### Maximum zone-centre phonon frequency without LO shift and longitudinal speed of sound of crystals of space group R3m that contain selenium

The table below gives calculated values of the maximum zone-centre phonon frequency without LO shift and longitudinal speed of sound for 10 crystals of space group R3m that contain selenium. All calculations used PET-OMat-S as implemented in UPET 0.3.1.

```
crystal	max. phonon at Γ, no LO shift (cm⁻¹)	longitudinal speed of sound (km/s)
MgAl4As4Se	378.77	5.48
Al4HgAs4Se	378.83	4.81
Zn2TeSe	197.42	3.86
Mg7Te5Se2	299.78	3.85
ZnCdSe2	197.72	3.80
Zn5Te4Se	209.79	3.68
Cd5Te4Se	172.14	3.15
SnPbSeS	179.06	2.95
InAuTeSe	153.64	2.70
Hg5Te4Se	147.90	2.63
```

At 5.48 km/s, the longitudinal speed of sound of MgAl4As4Se is the highest in the table. That of Hg5Te4Se, 2.63 km/s, is the lowest. With few exceptions, the longitudinal speed of sound is higher where the maximum zone-centre phonon frequency without LO shift is higher.

One departure from this trend involves Zn5Te4Se and Zn2TeSe: although the maximum zone-centre phonon frequency without LO shift of Zn5Te4Se is higher (209.79 cm⁻¹ versus 197.42 cm⁻¹), its longitudinal speed of sound, 3.68 km/s, is lower than that of Zn2TeSe, 3.86 km/s. Averaged over the 6 crystals that contain tellurium, the longitudinal speed of sound is 3.31 km/s. The remaining ones average 4.26 km/s.